**Table of minimum optical phonon frequency, maximum zone-centre phonon frequency without LO shift, volume per atom and density: crystals that contain aluminium**

The following 6 crystals that contain aluminium were calculated with MACE-MPA-0 in MACE, and the table reports their minimum optical phonon frequency, maximum zone-centre phonon frequency without LO shift, volume per atom and density.

| crystal | min. optical phonon at Γ (cm⁻¹) | max. phonon at Γ, no LO shift (cm⁻¹) | volume per atom (Å³) | density (g/cm³) |
|---|---|---|---|---|
| Al2Ga3InAs6 (P31m) | 58.85 | 338 | 24.592 | 4.7 |
| Mn2AlCu (Pmmm) | 142.71 | 288 | 13.033 | 6.4 |
| AlAuS2 (C2/m) | -36.45 | 374 | 18.232 | 6.6 |
| Al3Ni2Ag3 (P4mm) | 70.87 | 305 | 15.002 | 7.2 |
| AlCu2Ag (R3m) | 62.95 | 260 | 14.476 | 7.5 |
| TiAlBi2O6 (I4/m) | -59.46 | 614 | 11.628 | 8.4 |

The densities and volumes per atom broadly run against each other: where the density is higher, the volume per atom is mostly smaller. Al3Ni2Ag3 and Mn2AlCu run counter to this tendency. Al3Ni2Ag3 has the higher density of the two, 7.2 g/cm³ against 6.4 g/cm³, but a larger volume per atom, 15.002 Å³ against 13.033 Å³. In Al3Ni2Ag3, each atom takes up more volume than in Mn2AlCu, yet Al3Ni2Ag3 is the denser crystal. The reason is the mean atomic mass, 65.2 u compared with 50.1 u, because density is obtained by dividing the mean atomic mass by the volume per atom. Of all entries, Al2Ga3InAs6 shows the largest volume per atom (24.592 Å³). At the other end stands TiAlBi2O6, with 11.628 Å³. By convention, imaginary phonon frequencies are reported in the table as negative numbers. A structure with such a frequency is not stable in its present form.